## Computed mean nearest-neighbour distance and surface energy for films with (100) faces

We report here the mean nearest-neighbour distance and surface energy of 16 films with (100) faces, as calculated at the MACE-MPA-0 level in MACE.

| crystal | crystal structure | film | mean nearest-neighbour distance (Å) | surface energy (J/m²) |
|---|---|---|---|---|
| WMo(100) | Cmmm | 9.5 Å | 2.687 | 3.63 |
| TaW(100) | Cmmm | 4.8 Å | 2.718 | 3.46 |
| TiTaCo2Si2(100) | Pmn2_1 | 5.5 Å | 2.351 | 2.80 |
| NbMo(100) | P2/m | 3.7 Å | 2.501 | 2.48 |
| HfCo2Si2(100) | I4/mmm | 5.6 Å | 2.338 | 2.42 |
| Fe2CoNi(100) | I-4m2 | 5.2 Å | 2.462 | 2.30 |
| Nb2CN(100) | Imm2 | 4.5 Å | 2.108 | 2.29 |
| CoCu4(100) | C2/m | 7.3 Å | 2.504 | 1.64 |
| CoPtSiGe(100) | Pmn2_1 | 8.7 Å | 2.334 | 1.59 |
| ZrSiSe(100) | P4/nmm | 9.0 Å | 2.655 | 1.35 |
| LaTiO3(100) | Pnma | 8.4 Å | 2.050 | 1.00 |
| PbO2(100) | Pbcn | 5.1 Å | 2.124 | 0.78 |
| Sr2CdPt2(100) | Immm | 4.5 Å | 2.834 | 0.57 |
| In5SbAs4(100) | I-4m2 | 6.6 Å | 2.669 | 0.46 |
| Zn5TeSe4(100) | I-4m2 | 8.3 Å | 2.462 | 0.27 |
| Ag3PSe4(100) | Pmn2_1 | 7.8 Å | 2.379 | 0.21 |

For the crystals in the table, the surface energy and the mean nearest-neighbour distance appear to be unrelated. Averaged over the 3 crystals that contain selenium, the surface energy is 0.61 J/m². For the other crystals the mean is 1.96 J/m².